Below are the work function and surface energy of 10 films with (100) faces, all calculated with PBEsol using VASP.

| crystal | crystal structure | film | work function (eV) | surface energy (J/m²) |
|---|---|---|---|---|
| OsO2(100) | rutile | 8.9 Å | 5.404 | 2.0 |
| TaPt3(100) | Pmmn | 4.6 Å | 5.403 | 2.1 |
| InCuF4(100) | C2/m | 6.9 Å | 5.275 | 0.7 |
| Sc2InN3(100) | P2_1/m | 16.6 Å | 5.188 | 2.5 |
| TiAl2(100) | Cmmm | 7.8 Å | 4.279 | 1.9 |
| Zr4CuAg(100) | C2/m | 11.4 Å | 3.932 | 2.4 |
| SnSb(100) | I-4m2 | 5.9 Å | 3.904 | 0.3 |
| Ti2VMoN2(100) | Imm2 | 8.0 Å | 3.651 | 2.1 |
| Lu2InPd2(100) | P4/mbm | 11.3 Å | 3.422 | 1.5 |
| ZrHfN(100) | Pmn2_1 | 8.1 Å | 3.217 | 2.5 |

Averaged over the 3 crystals that contain nitrogen, the surface energy is 2.4 J/m². For the rest it is 1.6 J/m². I see no clear connection between the surface energy and the work function of these crystals.